The distance to the site's neighbours, change in volume per atom and substitution energy of 8 zinc-doped crystals follow. They were calculated with the unnamed code, using r2SCAN+rVV10.

```json
[
  {"crystal": "SiC", "crystal structure": "P3m1", "defect": "Zn-doped, cell of 40 atoms", "mean distance to neighbours (Å)": 2.0398, "change in volume (%)": 1.06, "substitution energy (eV)": 4.423},
  {"crystal": "Al3Cu2", "crystal structure": "P-3m1", "defect": "Zn-doped, cell of 30 atoms", "mean distance to neighbours (Å)": 2.6536, "change in volume (%)": 1.03, "substitution energy (eV)": 1.139},
  {"crystal": "GeO2", "crystal structure": "P3_121", "defect": "Zn-doped, cell of 27 atoms", "mean distance to neighbours (Å)": 1.8710, "change in volume (%)": 0.52, "substitution energy (eV)": 5.614},
  {"crystal": "Al2Ga4PN5", "crystal structure": "P3m1", "defect": "Zn-doped, cell of 48 atoms", "mean distance to neighbours (Å)": 2.0438, "change in volume (%)": 0.12, "substitution energy (eV)": 2.061},
  {"crystal": "Al6Ge5", "crystal structure": "R-3c", "defect": "Zn-doped, cell of 44 atoms", "mean distance to neighbours (Å)": 2.5890, "change in volume (%)": -0.22, "substitution energy (eV)": 0.416},
  {"crystal": "CdGeAs2", "crystal structure": "I-42d", "defect": "Zn-doped, cell of 40 atoms", "mean distance to neighbours (Å)": 2.4836, "change in volume (%)": -1.09, "substitution energy (eV)": -0.209},
  {"crystal": "Ba2In2O5", "crystal structure": "Ima2", "defect": "Zn-doped, cell of 36 atoms", "mean distance to neighbours (Å)": 2.1646, "change in volume (%)": -1.78, "substitution energy (eV)": 2.278},
  {"crystal": "Hg3TeS2", "crystal structure": "P3m1", "defect": "Zn-doped, cell of 24 atoms", "mean distance to neighbours (Å)": 2.4647, "change in volume (%)": -2.10, "substitution energy (eV)": -0.987}
]
```

The substitution energy is highest for Zn-doped GeO2, 5.614 eV, and lowest for Zn-doped Hg3TeS2, −0.987 eV. The substitution energy and the distance to the site's neighbours tend to move in opposite directions. A higher substitution energy usually comes with a smaller distance to the site's neighbours. Not every pair fits. For Zn-doped Al3Cu2 the substitution energy is 1.139 eV and the distance to the site's neighbours is 2.6536 Å. For Zn-doped Hg3TeS2 they are −0.987 eV and 2.4647 Å. The distance to the site's neighbours of Zn-doped Al3Cu2 is larger, although its substitution energy is higher.